### Selenium-doped crystals, computed distance to the site's neighbours, gap between filled and empty levels and maximum atomic spin moment

8 selenium-doped crystals are listed below with their distance to the site's neighbours, gap between filled and empty levels and maximum atomic spin moment. All values were calculated with PBE in VASP 6.6.1.

| crystal | crystal structure | defect | mean distance to neighbours (Å) | gap between filled and empty levels (eV) | max. spin moment of an atom (μB) |
|---|---|---|---|---|---|
| KI | rock salt | Se-doped, cell of 32 atoms | 3.5103 | 0.00 | 0.5 |
| Si3Ge3N8 | Pm | Se-doped, cell of 28 atoms | 2.4304 | 0.00 | 0.3 |
| CsCl | CsCl type | Se-doped, cell of 32 atoms | 3.7192 | 0.00 | 0.5 |
| K4NaCl5 | R-3m | Se-doped, cell of 30 atoms | 3.2953 | 0.00 | 0.5 |
| K2PdBr4 | P4/mmm | Se-doped, cell of 28 atoms | 2.3666 | 0.13 | 0.4 |
| BaSrCl2F2 | Imma | Se-doped, cell of 24 atoms | 3.2597 | 0.34 | 0.5 |
| KNaCl2 | P4/mmm | Se-doped, cell of 32 atoms | 3.1371 | 0.43 | 0.5 |
| Si3N4 | P31c | Se-doped, cell of 28 atoms | 2.2856 | 0.49 | 0.2 |

Where the gap between filled and empty levels is larger, the distance to the site's neighbours is usually smaller. Se-doped BaSrCl2F2 has a larger gap between filled and empty levels than Se-doped Si3Ge3N8 (0.34 eV against 0.00 eV). Its distance to the site's neighbours is nevertheless larger: 3.2597 Å against 2.4304 Å.